For 12 films with (001) faces, the minimum direct gap and electron affinity given below were calculated at the LAK level using VASP 6.6.1. The crystal structures had been relaxed beforehand with PBE.

```
crystal	crystal structure	film	minimum direct gap (eV)	electron affinity (eV)
KBr(001)	rock salt	6.7 Å	5.0	1.384
KClO4(001)	–	7 Å, O at the surface	6.2	1.746
LiAlO2(001)	P4_12_12	6.3 Å	4.4	2.328
LuScO3(001)	C2/m	5.9 Å	4.0	2.347
Sc2AlN3(001)	Immm	9.2 Å	1.2	2.399
ScN(001)	rock salt	20.3 Å	0.5	3.394
Si(001)	diamond	9.6 Å, H-capped	1.9	3.513
Ag2CO3(001)	P2_1/m	5.0 Å	2.1	4.261
TiO2(001)	C2/m	12.7 Å	3.3	4.283
CdSnO3(001)	Pnma	8.3 Å	1.2	5.795
GeO2(001)	P4_12_12	7.3 Å	2.6	5.859
SnO2(001)	I4_1/amd	10.4 Å	0.4	6.381
```

Of all entries, the minimum direct gap is largest for KClO4(001), at 6.2 eV, and smallest for SnO2(001), at 0.4 eV. Crystals with a larger minimum direct gap tend to have a smaller electron affinity.

The tendency does not hold for GeO2(001) and ScN(001). Although GeO2(001) has a larger minimum direct gap (2.6 eV, against 0.5 eV for ScN(001)), its electron affinity of 5.859 eV is larger than the 3.394 eV of ScN(001). TiO2(001) and Sc2AlN3(001) also do not follow the trend. The minimum direct gap is larger for TiO2(001) (3.3 eV) than for Sc2AlN3(001) (1.2 eV), while the electron affinity of TiO2(001) (4.283 eV) is larger than that of Sc2AlN3(001) (2.399 eV).